Band gap and minimum optical phonon frequency of crystals of space group R3m

The table covers 16 crystals of space group R3m. Its columns give the band gap and minimum optical phonon frequency, computed with PBE+D3(BJ) in VASP.

```
crystal,band gap (eV),min. optical phonon at Γ (cm⁻¹)
ScAsTe2Se,0.22,49.6
AlInAs2,0.55,51.6
AgBiAsI,0.00,52.6
ZnSnTe2,0.18,30.5
SiPbN2,1.11,118.5
ZnCdAsI,0.00,35.0
Zn2TeSe,0.57,43.3
SbAsTeSe2,0.29,52.5
SiPbCS,0.46,82.1
SbAsSe3,0.29,57.3
CdSnS2,0.58,36.4
LiSbNF,1.38,45.5
Sb2Te2Se,0.19,53.7
SiGeN2,1.72,144.3
ZnSnN2,0.00,90.2
LuAgPF,0.44,84.4
```

These crystals show no clear relation between band gap and minimum optical phonon frequency. Expect PBE+D3(BJ) band gaps to be smaller than measured ones, as a rule.